## Computed c-axis Drude plasma energy and Poisson's ratio for crystals that contain niobium

Calculations with PBEsol in the unnamed plane-wave code gave the c-axis Drude plasma energy and Poisson's ratio of 9 crystals that contain niobium, which are listed in the table.

| crystal | structure | c-axis Drude plasma energy (eV) | Poisson's ratio |
|---|---|---|---|
| NbAlPtRu | P4mm | 5.2 | 0.33 |
| Nb2Ru | I4/mmm | 5.3 | 0.38 |
| NbB2 | P6/mmm | 8.8 | 0.21 |
| TaNbVC3 | I4mm | 3.5 | 0.22 |
| TaNb | P4/mmm | 7.5 | 0.38 |
| NbPtMo2 | P4/mmm | 7.5 | 0.37 |
| NbAlRh2 | P4/mmm | 6.6 | 0.29 |
| ScNbC2 | R-3m | 3.3 | 0.21 |
| TaNbAg2 | P4/mmm | 5.1 | 0.39 |

The highest c-axis Drude plasma energy in the table belonged to NbB2 (8.8 eV), the lowest to ScNbC2 (3.3 eV). In this set, the c-axis Drude plasma energy did not follow the Poisson's ratio in any clear way.